The table lists the distance to the site's neighbours, maximum gap near the Fermi level and change in volume per atom of 10 point defects in crystals that contain titanium, as calculated with PBEsol in VASP.

| crystal | crystal structure | defect | mean distance to neighbours (Å) | max. gap near the Fermi level (eV) | change in volume (%) |
|---|---|---|---|---|---|
| Ba2TiSnO6 | Fm-3m | Sc-doped, cell of 40 atoms | 2.113 | 2.85 | 0.323 |
| KLaTi2O6 | Pmm2 | Ba-doped, cell of 40 atoms | 2.818 | 1.99 | 1.089 |
| SrTiO3 | I4/mcm | In-doped, cell of 40 atoms | 2.099 | 1.94 | 2.670 |
| BaSrTi2O6 | I4mm | 16.7% N | 2.013 | 0.54 | 1.290 |
| Sr3Ti2O7 | I4/mmm | Hf-doped, cell of 24 atoms | 2.047 | 1.97 | 3.008 |
| TiZnO3 | R3c | 25% Al | 1.933 | 2.85 | −1.641 |
| HfTiO4 | C2/m | 25% Bi | 2.213 | 1.90 | 5.423 |
| Mg2Ti3O8 | P6_3mc | Ag-doped, cell of 26 atoms | 2.112 | 1.49 | 3.062 |
| Sr2TiO4 | I4/mmm | Zr-doped, cell of 35 atoms | 2.056 | 2.13 | 2.634 |
| Ti2ZnCdO6 | R3 | Cu-doped, cell of 40 atoms | 2.114 | 2.04 | −0.289 |

In general, the change in volume per atom is smaller where the maximum gap near the Fermi level is larger. An exception is seen for Hf-doped Sr3Ti2O7 and BaSrTi2O6 with 16.7% N: Hf-doped Sr3Ti2O7 has the larger maximum gap near the Fermi level of the two (1.97 eV against 0.54 eV), yet its change in volume per atom is larger (3.008 % against 1.290 %). A second departure is seen between Zr-doped Sr2TiO4 and Ba-doped KLaTi2O6. The maximum gap near the Fermi level is larger for Zr-doped Sr2TiO4 (2.13 eV) than for Ba-doped KLaTi2O6 (1.99 eV), whereas the change in volume per atom is larger for Zr-doped Sr2TiO4 (2.634 %) than for Ba-doped KLaTi2O6 (1.089 %).